Data set: density of states near the Fermi level, mean nearest-neighbour distance, energy above the bulk and band gap of single layers

Each row of the table corresponds to one of 9 single layers and gives its density of states near the Fermi level, mean nearest-neighbour distance, energy above the bulk and band gap. The values were calculated with PBE+D3(BJ) using the unnamed code.

```
crystal     DOS within 0.2 eV of the Fermi level (states/eV per atom)  mean nearest-neighbour distance (Å)  energy above the bulk (J/m²)  band gap (eV)
As4P3I3                                                           0.4                                2.456                         0.360          0.000
NbSnS4                                                            0.5                                2.500                         0.420          0.000
ZnSiCS                                                            0.3                                1.955                         0.509          0.000
HfTaSe3S                                                          0.3                                2.551                         0.518          0.000
HfTaSe4                                                           0.4                                2.619                         0.536          0.000
NbSe2                                                             0.9                                2.602                         0.561          0.000
Mo4Te6SeS                                                         0.3                                2.624                         0.572          0.000
MoTe2                                                             0.3                                2.730                         0.578          0.000
TiPtTe2Se2                                                        0.4                                2.614                         0.619          0.000
```

The mean nearest-neighbour distances and energies above the bulk in the table broadly rise together, so that a crystal with a larger mean nearest-neighbour distance usually also has a higher energy above the bulk. One departure from this trend is Mo4Te6SeS: its mean nearest-neighbour distance of 2.624 Å is larger than that of TiPtTe2Se2 (2.614 Å), yet its energy above the bulk, 0.572 J/m², is lower than the 0.619 J/m² of TiPtTe2Se2. Averaged over the 3 crystals that contain tellurium, the energy above the bulk is 0.590 J/m². For the remaining crystals the mean is 0.484 J/m². The energy above the bulk is highest for TiPtTe2Se2, with 0.619 J/m², and lowest for As4P3I3, with 0.360 J/m².